Calculations with PBEsol in FLEUR supplied the band gaps for the 8 crystals of space group P3m1 listed here. All structures entered the calculations already relaxed, the relaxation having been done with PBE. Mean atomic masses follow from the chemical formulas and are therefore not computed quantities.

| crystal | band gap (eV) | mean atomic mass (u) |
|---|---|---|
| GaAl3N4 | 3.13 | 25.84 |
| MgZrSeC | 0.94 | 51.63 |
| Al3Ga2In3N8 | 0.52 | 42.31 |
| Si5Ge | 0.46 | 35.51 |
| MnCdTe2 | 0.37 | 105.64 |
| Cu9AuSn2 | 0.00 | 83.86 |
| Hg2TeSe | 0.00 | 151.94 |
| Hf2VCN2 | 0.00 | 74.66 |

Where the mean atomic mass is higher, the band gap is generally smaller. The tendency does not hold everywhere. For MgZrSeC, the mean atomic mass is 51.63 u, above the 35.51 u of Si5Ge, but the band gap of MgZrSeC, 0.94 eV, is larger than that of Si5Ge, 0.46 eV.